The table gives lattice parameter a and density for 9 crystals of space group P-43m, calculated with LDA in VASP 6.6.1. Mean atomic mass is taken from the formula rather than calculated.

| crystal | mean atomic mass (u) | a (Å) | density (g/cm³) |
|---|---|---|---|
| Zn3CdSe4 | 78 | 5.6876 | 5.63 |
| MgZn3S4 | 44 | 5.3674 | 3.74 |
| Zn3CdS4 | 55 | 5.4187 | 4.56 |
| ZnCd3S4 | 66 | 5.6515 | 4.88 |
| H4BrN | 16 | 3.8803 | 2.78 |
| Si3N4 | 20 | 4.0794 | 3.43 |
| Si7Ge | 34 | 5.4270 | 2.80 |
| Ga3AlN4 | 37 | 4.4333 | 5.57 |
| GaAl3N4 | 26 | 4.3747 | 4.10 |

The tendency is for the density to be higher in crystals whose mean atomic mass is higher. Not every pair follows the tendency. Zn3CdS4 has a higher mean atomic mass than Ga3AlN4 (55 u and 37 u), but its density is lower (4.56 g/cm³ and 5.57 g/cm³).

More room per atom makes Zn3CdS4 less dense than Ga3AlN4: 19.89 Å³, compared with 10.89 Å³. That outweighs the greater mean atomic mass of Zn3CdS4, since density is mean atomic mass divided by volume per atom. Among the crystals, the 3 that contain cadmium average 5.02 g/cm³ in density. The others average 3.74 g/cm³.